# Calculated density, Fermi velocity and minimum optical phonon frequency of crystals that contain titanium

We report calculated density, Fermi velocity and minimum optical phonon frequency for 6 crystals that contain titanium. Calculations used PBEsol in SIESTA 5.4.2.

```
crystal             density (g/cm³)  mean Fermi velocity (×10⁵ m/s)  min. optical phonon at Γ (cm⁻¹)
ZrTiCN (P4/mmm)                6.13                            6.25                           234.92
TiTaW2 (Pmmm)                 15.38                            4.54                           128.02
TiCu (R-3m)                    6.68                            3.41                           114.34
Li2TiAl (Heusler)              2.52                            3.37                           244.81
TiS (WC type)                  4.59                            2.24                           338.02
Ti3Sn (Cu3Au type)             6.21                            2.05                           162.61
```

The density of TiTaW2, 15.38 g/cm³, is the maximum of the set. The minimum, 2.52 g/cm³, belongs to Li2TiAl. A higher minimum optical phonon frequency is mostly accompanied by a lower density. Compared with TiCu, TiTaW2 has a higher minimum optical phonon frequency (128.02 cm⁻¹ against 114.34 cm⁻¹), while its density is higher (15.38 g/cm³ against 6.68 g/cm³).